Below are elastic constant C13 and elastic constant C11 of 10 crystals of four elements, calculated with MACE-MPA-0 using MACE 0.3.16.

```
crystal      structure  C13 (GPa)  C11 (GPa)
Zr2Mn3Fe3N2      P-4m2        101     245.21
ScPb2SbO6       P4/mmm         87     242.44
AlGa3In4N8        P3m1         76     206.05
Sr2ZrSnO6       P4/mmm         73     255.56
Sc2AlGaS6           R3         55     128.16
LaLuBiP            R3m         54     108.72
Mg2ZnCdSe4        R-3m         40     101.98
Ba3CaN2O        P4/mmm         38      73.80
Li4InAg2Bi         R3m         13      71.85
Rb2Li2Br2O      I4/mmm          4      29.83
```

Crystals with a higher elastic constant C11 mostly have a higher elastic constant C13 as well. The trend does not hold for Sr2ZrSnO6 and ScPb2SbO6. Although the elastic constant C11 of Sr2ZrSnO6 is higher (255.56 GPa versus 242.44 GPa), its elastic constant C13 is lower (73 GPa versus 87 GPa). The elastic constant C13 is highest for Zr2Mn3Fe3N2 and lowest for Rb2Li2Br2O, at 101 GPa and 4 GPa respectively.